# The formation energy and band gap of crystals of space group R-3m that contain oxygen

For 16 crystals of space group R-3m that contain oxygen, the table gives the formation energy and band gap as calculated with PBEsol. The calculations were run in Quantum ESPRESSO. The mean atomic mass is taken from the formula of each crystal and does not come from the calculations.

| crystal | mean atomic mass (u) | formation energy (eV/atom) | band gap (eV) |
|---|---|---|---|
| TlAgO2 | 86.06 | -0.48 | 0.0 |
| Cr2SeO | 49.74 | -0.50 | 0.0 |
| Li3PdOs3O8 | 55.06 | -0.92 | 0.0 |
| LiCdO2 | 37.84 | -1.07 | 0.0 |
| Zn3CdO4 | 46.57 | -1.26 | 0.3 |
| Li2Ni3SbO8 | 31.41 | -1.29 | 0.0 |
| Cs2HgS2O6 | 56.96 | -1.42 | 1.5 |
| MgTc4O8 | 41.56 | -1.53 | 0.0 |
| CaZn3O4 | 37.53 | -1.75 | 1.6 |
| YZnPO | 50.31 | -1.94 | 1.2 |
| Ba2CuClO2 | 67.61 | -2.16 | 2.3 |
| Ba2Al2HgO6 | 56.84 | -2.17 | 0.9 |
| Sc4CuAg3O8 | 43.44 | -2.35 | 2.0 |
| Mg3ZnO4 | 25.29 | -2.43 | 3.3 |
| LiAlO2 | 16.48 | -2.80 | 6.3 |
| ZrHf3O8 | 62.89 | -3.58 | 3.6 |

The band gap mostly runs against the formation energy, so that a higher formation energy tends to come with a smaller band gap. This does not hold for Zn3CdO4 and MgTc4O8. Although Zn3CdO4 has the higher formation energy of the two (-1.26 eV/atom against -1.53 eV/atom), its band gap is larger, at 0.3 eV against 0.0 eV.